The following table gives the lattice parameter a, density and minimum direct gap of 11 crystals of space group P-4m2 that contain antimony. The values are results of LDA calculations carried out in GPAW.

```
crystal   a (Å)  density (g/cm³)  minimum direct gap (eV)
B2SbAs    3.501              5.9                      0.9
AlGa3Sb4  4.291              5.4                      0.4
Al2BiSb   4.376              5.4                      0.7
InAlSb2   4.426              5.2                      0.6
B2SbP     3.401              5.1                      0.7
Ga2SbP    4.054              5.1                      0.2
GaAlSb2   4.299              5.0                      0.6
Al3InSb4  4.373              4.8                      1.1
Al3BSb4   4.124              4.7                      0.2
Al2SbAs   4.149              4.1                      0.7
Al2SbP    4.071              3.6                      0.6
```

The lattice parameter a ranges from 3.401 Å for B2SbP to 4.426 Å for InAlSb2. Whether the density is high or low tells little about the lattice parameter a of these crystals. No monotonic trend in the lattice parameter a emerges down the group: B2SbP 3.401 Å, Al2SbP 4.071 Å, Ga2SbP 4.054 Å. The 8 crystals that contain aluminium have a mean lattice parameter a of 4.264 Å, the remainder one of 3.652 Å.